We calculated the density, lattice parameter a and minimum direct gap of 8 crystals of space group P3m1 that contain germanium. The method was rev-vdW-DF2. The calculations ran in CP2K. Unlike the other values, the mean atomic mass is fixed by the formula.

| crystal | mean atomic mass (u) | density (g/cm³) | a (Å) | minimum direct gap (eV) |
|---|---|---|---|---|
| SiGe3C4 | 37 | 3.7 | 3.21 | 1.4 |
| SrAlGeH | 47 | 4.0 | 4.27 | 1.3 |
| ScGe2SbS5 | 52 | 4.0 | 3.83 | 0.8 |
| Si2Ge | 43 | 3.3 | 3.91 | 0.6 |
| SiGe2 | 58 | 4.2 | 4.00 | 0.5 |
| SiGe | 50 | 3.8 | 3.96 | 0.5 |
| ScGe2SbTe5 | 106 | 5.8 | 4.26 | 0.4 |
| GeBi2Sb2Te7 | 136 | 6.7 | 4.40 | 0.3 |

As a rule, a larger lattice parameter a goes with a higher density in this table. Compare SrAlGeH with SiGe2. SrAlGeH has a lattice parameter a of 4.27 Å, SiGe2 one of 4.00 Å. Still, SrAlGeH has a lower density, with 4.0 g/cm³ against 4.2 g/cm³. Averaged over the 4 crystals that contain silicon, the lattice parameter a is 3.77 Å. Averaged over the others, it is 4.19 Å.